Table of films with (11-20) faces with mean nearest-neighbour distance and surface energy

The following table holds calculated mean nearest-neighbour distance and surface energy for 10 films with (11-20) faces. SevenNet was used with SevenNet-0 for all of them.

| crystal | crystal structure | film | mean nearest-neighbour distance (Å) | surface energy (J/m²) |
|---|---|---|---|---|
| AlBN2(11-20) | P3m1 | 8.6 Å | 1.59 | 0.903 |
| ZnCdO2(11-20) | R3m | 10.1 Å | 2.01 | 0.579 |
| Mg2ZnO3(11-20) | P-3m1 | 7.5 Å | 2.06 | 1.933 |
| MoN(11-20) | WC type | 8.6 Å | 2.11 | 1.203 |
| LaY3O6(11-20) | P3m1 | 7.4 Å | 2.21 | 1.094 |
| MnCo(11-20) | WC type | 4.9 Å | 2.43 | 2.246 |
| MoP(11-20) | WC type | 4.8 Å | 2.44 | 1.535 |
| YAl2Si2(11-20) | P-3m1 | 4.2 Å | 2.60 | 0.956 |
| Au2PtIr(11-20) | P-6m2 | 5.5 Å | 2.63 | 1.481 |
| Bi(11-20) | R-3m | 13.7 Å | 3.08 | 0.215 |

The highest surface energy in the table belongs to MnCo(11-20), at 2.246 J/m². The lowest belongs to Bi(11-20), at 0.215 J/m². Compare the surface energy with the mean nearest-neighbour distance. No clear pattern appears.